Computed volume per atom and density of crystals of space group I-4m2 that contain phosphorus

Using tblite with GFN1-xTB, we calculated the volume per atom and density of 9 crystals of space group I-4m2 that contain phosphorus, and the results are collected in the table. Unlike the other columns, the mean atomic mass comes directly from the formula, not from calculation.

```
crystal    mean atomic mass (u)  volume per atom (Å³)  density (g/cm³)
In3As2P                    87.5                27.529             5.28
In5As2P3                   81.7                27.125             5.00
Ga5As4P                    67.9                23.697             4.76
AlGa4As4P                  63.7                23.204             4.56
Ga5As2P3                   59.1                23.038             4.26
Al2InAsP2                  50.9                22.865             3.70
Al3Ga2P5                   37.5                21.810             2.86
Al5AsP4                    33.4                21.475             2.58
B7P2N5                     14.8                 7.501             3.28
```

Crystals with a higher density mostly have a larger volume per atom as well, though not without exceptions. B7P2N5 and Al3Ga2P5 run against this tendency: B7P2N5 has the higher density of the two (3.28 g/cm³ against 2.86 g/cm³), yet its volume per atom is smaller (7.501 Å³ against 21.810 Å³). In g/cm³, density equals 1.6605 times the mean atomic mass in u divided by the volume per atom in Å³. Values of density range from 2.58 g/cm³ for Al5AsP4 up to 5.28 g/cm³ for In3As2P.